I ran PBEsol calculations in GPAW 26.7.0 for 13 crystals of space group P3m1, and the table below gives the band gap and maximum zone-centre phonon frequency without LO shift that came out of them.

```
crystal	band gap (eV)	max. phonon at Γ, no LO shift (cm⁻¹)
Cd2PbTe3	0.962	149
HgCdSe2	0.000	182
CdPb2SeS2	0.479	234
LuZnAgP2	0.326	307
TiAl2Cu	0.000	323
Zn3Cd3Se2S4	1.114	331
TiAl2Rh	0.000	344
Zn2PI	0.747	353
LiCrPBr	0.456	363
BaBeSe2	0.818	498
ZnSnN2	0.000	622
AlGaBAs3	0.214	627
InBPN	0.000	930
```

I looked for a link between the band gap and the maximum zone-centre phonon frequency without LO shift, but within this table there is none that stands out.